### Computed volume per atom and effective electron mass for crystals of three elements

Calculations with r2SCAN in VASP were carried out for 10 crystals of three elements. The resulting volume per atom and effective electron mass are summarized in the table.

| crystal | volume per atom (Å³) | electron mass (mₑ) |
|---|---|---|
| HfNF (half-Heusler) | 11.171 | 1.16 |
| BaTiS3 (P3m1) | 23.739 | 1.04 |
| Y2Zr2O7 (Fd-3m) | 13.145 | 0.75 |
| Li2PbO2 (C2/c) | 14.281 | 0.66 |
| NaYbS2 (R-3m) | 21.637 | 0.51 |
| Ca2PbO4 (I4/mmm) | 15.176 | 0.43 |
| Sr3SeS2 (P-3m1) | 28.717 | 0.41 |
| Ba3Sn2O7 (I4/mmm) | 15.455 | 0.37 |
| MgGeO3 (R-3c) | 10.829 | 0.35 |
| ZrGeO4 (P-4m2) | 10.671 | 0.30 |

No clear relation between volume per atom and effective electron mass is apparent in this table. The volume per atom is largest for Sr3SeS2 (28.717 Å³) and smallest for ZrGeO4 (10.671 Å³).